The effective electron mass, electronic permittivity and density of crystals that contain oxygen

In this section we turn to 10 crystals that contain oxygen, whose effective electron mass, electronic permittivity and density were calculated with PBE using the unnamed code and are set out in the table below.

| crystal | electron mass (mₑ) | electronic relative permittivity | density (g/cm³) |
|---|---|---|---|
| SnPbO3 (cubic perovskite) | 0.2 | 6.30 | 8.857 |
| AgBiO2 (R-3m) | 0.4 | 6.47 | 7.641 |
| BaSrTi2O6 (Fm-3m) | 0.6 | 6.50 | 5.489 |
| SnO2 (P3_121) | 0.4 | 3.63 | 4.520 |
| SnO2 (C222_1) | 0.5 | 3.02 | 3.546 |
| GeO2 (C222_1) | 0.5 | 2.79 | 3.404 |
| Na2CO3 (C2/m) | 0.6 | 2.33 | 2.446 |
| NaNO3 (R-3c) | 2.3 | 2.20 | 2.140 |
| ZrSiO4 (F-43m) | 0.7 | 2.32 | 2.137 |
| SiO2 (C222_1) | 0.6 | 2.20 | 2.119 |

The effective electron masses range from 0.2 mₑ for SnPbO3 up to 2.3 mₑ for NaNO3. Comparing the density with the effective electron mass, one finds that a higher density goes with a smaller effective electron mass in most of the table. A departure from this tendency is seen for BaSrTi2O6 and GeO2. Of the two, BaSrTi2O6 has the higher density, 5.489 g/cm³ compared with 3.404 g/cm³, whereas its effective electron mass, 0.6 mₑ, is larger than the 0.5 mₑ of GeO2.